Below are the mean nearest-neighbour distance and surface energy of 7 films with (11-20) faces. All values come from calculations with PET-OMAD-S in UPET 0.3.1.

```
crystal         crystal structure    film  mean nearest-neighbour distance (Å)  surface energy (J/m²)
TaSiC2(11-20)                P3m1   4.8 Å                                 1.90                  2.265
Ga2AsN(11-20)                 R3m   3.6 Å                                 2.00                  0.274
Ga2SbAs(11-20)                R3m   8.3 Å                                 2.49                  0.518
AuPt(11-20)               WC type   9.7 Å                                 2.67                  1.567
Ga2Te3(11-20)                R-3m   6.1 Å                                 2.70                  0.421
Sn2TeSe(11-20)               R-3m   6.5 Å                                 2.90                  0.535
LuTe(11-20)             NiAs type  10.0 Å                                 2.95                  0.710
```

Sorting the crystals by surface energy leaves the mean nearest-neighbour distance without any clear order, so the two appear unrelated in this set. The mean nearest-neighbour distance ranges from 1.90 Å for TaSiC2(11-20) to 2.95 Å for LuTe(11-20).